Calculations with PBE in Quantum ESPRESSO provide the mean nearest-neighbour distance, effective electron mass and formation energy of the 8 crystals of four elements compiled below.

```
crystal,mean nearest-neighbour distance (Å),electron mass (mₑ),formation energy (eV/atom)
Li2CuMo2O8 (P-1),1.8577,1.4,-1.835
SrCaW2O8 (I-4),1.9217,3.1,-2.650
Zn2GeSnO6 (R3),1.9713,0.2,-1.470
KLiNb2O6 (R3),1.9893,0.9,-2.527
AlGaAg2O4 (P-6m2),2.0191,0.4,-1.568
HfTiPb2O6 (P4mm),2.0533,0.9,-2.403
Sc8AlInN10 (P-1),2.2003,0.3,-1.577
Li4Zn4AsP3 (P-43m),2.4994,0.3,-0.552
```

With 3.1 mₑ, SrCaW2O8 shows the largest effective electron mass of the crystals listed, whereas Zn2GeSnO6 shows the smallest effective electron mass, 0.2 mₑ. Crystals with a larger effective electron mass tend to have a lower formation energy. Li2CuMo2O8 and KLiNb2O6 run counter to this trend. The effective electron mass is 1.4 mₑ for Li2CuMo2O8 and 0.9 mₑ for KLiNb2O6, whereas the formation energy is -1.835 eV/atom and -2.527 eV/atom, so that the formation energy of Li2CuMo2O8 is higher despite its larger effective electron mass.